This table covers 8 crystals that contain oxygen. It shows effective electron mass and minimum direct gap. These were computed with EV93, using VASP 6.6.1. Geometry: relaxed with HSE06 before the calculations shown here.

| crystal | structure | electron mass (mₑ) | minimum direct gap (eV) |
|---|---|---|---|
| Al2O3 | R-3c | 0.39 | 6.68 |
| Y2CdSiO6 | R-3 | 0.50 | 4.48 |
| Lu2CdSiO6 | R-3 | 0.41 | 4.12 |
| NbGaO4 | P2/c | 1.12 | 3.47 |
| Ba3Lu2O6 | I4/mmm | 1.20 | 3.00 |
| In2CdSiO6 | R-3 | 0.23 | 1.92 |
| In2O3 | R-3c | 0.19 | 1.71 |
| VAuO3 | R-3 | 2.42 | 0.62 |

There is no clear link between effective electron mass and minimum direct gap in these data.